**Net spin moments per atom across crystals that contain manganese**

Here we turn to 13 crystals that contain manganese. Their net spin moments per atom, as calculated with PBEsol in FLEUR, are listed in the table that follows. The mean atomic mass listed in the table follows from the formula of each crystal and does not depend on the calculations.

```
crystal,net moment per atom (μB),mean atomic mass (u)
NaMnAs (P4/nmm),0.0,50.9
LaMnRuSi2 (I-4m2),0.5,70.2
MnFe2CoB2 (Cm),0.8,41.2
TaMn6Al3As3 (P-6m2),0.9,62.8
VMnBiAs (P3m1),0.9,97.4
YMn6Sn6 (P6/mmm),1.0,87.0
MnCoP (Pnma),1.0,48.3
MnZnSe2 (P-3m1),1.2,69.6
Mn3Co3Sn2 (P4mm),1.3,72.4
MnCr2O4 (spinel),1.6,31.8
MnFe4Co6Ni4Pd (Fmmm),1.6,60.8
MnFe3CoNiPt2 (Amm2),1.8,91.3
MnFe3Co2 (P-3m1),2.1,56.7
```

The mean atomic mass does not appear to follow the net spin moment per atom in any clear way across this table. Of the crystals in the table, MnFe3Co2 has the largest net spin moment per atom, 2.1 μB, and NaMnAs the smallest, 0.0 μB.